The calculations used RPBE in SIESTA 5.4.2 and cover 8 films with (10-10) faces. For each, the table gives the electron affinity, ionisation energy and band gap. All structures were first relaxed with PBEsol, a method other than the one used here.

```
crystal	crystal structure	film	electron affinity (eV)	ionisation energy (eV)	band gap (eV)
K2GeF6(10-10)	P-3m1	9.7 Å	0.8	7.0	6.2
BN(10-10)	wurtzite	11.0 Å	2.5	6.3	3.9
MgS(10-10)	P6_3mc	3.5 Å	2.0	5.8	3.9
SiC(10-10)	P6_3mc	10.7 Å, H-capped	2.3	4.9	2.6
Sr4Se3S(10-10)	R-3m	6.3 Å	2.4	3.8	1.4
Ga3As2P(10-10)	P6_3mc	6.8 Å	3.5	4.8	1.3
AlGa3In2As6(10-10)	P31m	18.4 Å	3.7	4.7	1.0
Ge(10-10)	R-3	9.3 Å, H-capped	3.9	4.3	0.4
```

There is a tendency for the band gap to be larger where the ionisation energy is higher. A departure from this pattern appears for AlGa3In2As6(10-10) and Sr4Se3S(10-10). The ionisation energy is higher for AlGa3In2As6(10-10) (4.7 eV) than for Sr4Se3S(10-10) (3.8 eV), yet the band gap is smaller for AlGa3In2As6(10-10) (1.0 eV) than for Sr4Se3S(10-10) (1.4 eV). The highest ionisation energy in the table belongs to K2GeF6(10-10), at 7.0 eV, and the lowest ionisation energy to Sr4Se3S(10-10), at 3.8 eV.